# Calculated band gaps for crystals that contain silver

For 12 crystals that contain silver, the table gives the band gaps as calculated in VASP 6.6.1 at the r2SCANh level. The geometries used here come from earlier relaxations with PBEsol. Unlike the other columns, the mean atomic mass is fixed by the formula alone.

```
crystal               mean atomic mass (u)  band gap (eV)
NaAgB2H8 (P3m1)                       13.4            4.6
CuAgB2H8 (P3m1)                       16.8            3.7
Na2ScAgF6 (Fm-3m)                     31.3            3.2
AgHF2 (R-3m)                          36.7            2.9
ScAgF4 (P4/mmm)                       38.1            3.9
GaInAg2O4 (P2/m)                      58.0            1.5
K4AgAuP2 (Cm)                         65.4            1.7
TiAg4S4 (I-42m)                       67.5            2.2
InAgS2 (I-42d)                        71.7            1.4
TiAg4Se2S2 (P-42_1m)                  77.9            2.1
ScAgTeS (Pmm2)                        78.1            0.7
TiAg4Se4 (I-42m)                      88.4            2.0
```

The mean atomic mass and the band gap tend to move in opposite directions: a higher mean atomic mass usually comes with a smaller band gap. TiAg4Se2S2 and GaInAg2O4 go against this tendency. TiAg4Se2S2 has the higher mean atomic mass (77.9 u against 58.0 u), yet its band gap is larger: 2.1 eV against 1.5 eV. The band gap is largest for NaAgB2H8, at 4.6 eV, and smallest for ScAgTeS, at 0.7 eV. Not all of these crystals are necessarily possible to make, and calculations of this kind cannot decide this. Some exist only on paper.